**Table: net spin moment per atom, degree of spin polarisation near the Fermi level and density of states near the Fermi level for crystals that contain lithium**

This table lists the net spin moment per atom, degree of spin polarisation near the Fermi level and density of states near the Fermi level of 12 crystals that contain lithium. All values were calculated with PBE in Quantum ESPRESSO.

```
crystal             net moment per atom (μB)  degree of spin polarisation (%)  DOS within 0.2 eV of the Fermi level (states/eV per atom)
Ba2LiOsO6 (Fm-3m)                       0.06                             41.9                                                       0.48
LiMnO2 (R-3m)                           1.00                             95.9                                                       0.70
LiFeNiPt (Pmmm)                         1.01                             60.2                                                       0.69
BaLiTiH6 (F-43m)                        0.11                            100.0                                                       0.71
Li2TaOsO6 (R3)                          0.28                             30.5                                                       0.23
Li3Zn3Cr2 (P4mm)                        0.95                             12.7                                                       0.51
Li4FeCuO4 (P2/m)                        0.30                             95.7                                                       0.22
Li3Fe (Cu3Au type)                      0.63                             69.6                                                       1.30
LiScFe2O4 (P4/mmm)                      0.72                             57.7                                                       0.43
Li2VInO4 (P2/m)                         0.25                            100.0                                                       0.33
Li2FeOsN6 (R-3)                         0.01                             43.4                                                       0.55
Li2Cu2MoS4 (I-42m)                      0.22                             80.0                                                       0.33
```

In this set, Li3Fe has the highest density of states near the Fermi level: 1.30 states/eV per atom. Li4FeCuO4 lies at the other end, with 0.22 states/eV per atom. Now compare density of states near the Fermi level and net spin moment per atom. In this table there is no clear relation between them. Take LiMnO2 and BaLiTiH6. By density of states near the Fermi level they are almost twins, at 0.70 states/eV per atom and 0.71 states/eV per atom. By net spin moment per atom they differ clearly, at 1.00 μB and 0.11 μB.

These results say nothing about whether each crystal can be made. A few of them are known only on paper.